Below are calculated values of the density and volume per atom for 13 crystals that contain tungsten. The method is r2SCAN, and the program is VASP. The mean atomic mass is not a result of the calculations. It follows from the formula. Not every crystal here has been made. Calculations of this kind cannot tell whether it can be. Some are known only on paper.

| crystal | mean atomic mass (u) | density (g/cm³) | volume per atom (Å³) |
|---|---|---|---|
| Cr3W2N5 (P-6m2) | 59.4 | 10.9 | 9.051 |
| WMo2N3 (P6_3/mmc) | 69.6 | 11.5 | 10.048 |
| TiW2N3 (P-6m2) | 76.3 | 12.6 | 10.065 |
| V2WMoO8 (P1) | 42.5 | 6.8 | 10.391 |
| Hf2WMo3N6 (P3m1) | 76.1 | 11.9 | 10.580 |
| NbW4MoC6 (Cm) | 83.0 | 13.0 | 10.619 |
| Ta3W2C5 (C2/m) | 97.1 | 14.8 | 10.889 |
| HfTiW2O8 (P2/m) | 60.2 | 8.8 | 11.404 |
| Ti2TaWSi4 (Pmm2) | 71.6 | 8.0 | 14.942 |
| TaRu3W4 (P4/mmm) | 152.4 | 16.5 | 15.378 |
| AlW3 (Immm) | 144.6 | 15.4 | 15.587 |
| TaNb2W3 (P1) | 153.0 | 15.1 | 16.843 |
| WSn2 (P6_222) | 140.4 | 12.0 | 19.354 |

Crystals with a larger volume per atom mostly have a higher mean atomic mass as well. There are exceptions. HfTiW2O8 does not fit the pattern when set beside TiW2N3. Its volume per atom is larger (11.404 Å³ against 10.065 Å³). Its mean atomic mass is lower (60.2 u against 76.3 u). The same holds for Ti2TaWSi4 and NbW4MoC6. The volume per atom of Ti2TaWSi4 is 14.942 Å³, and that of NbW4MoC6 is 10.619 Å³. So Ti2TaWSi4 has the larger volume per atom. But the mean atomic mass of Ti2TaWSi4 is lower, with 71.6 u against 83.0 u.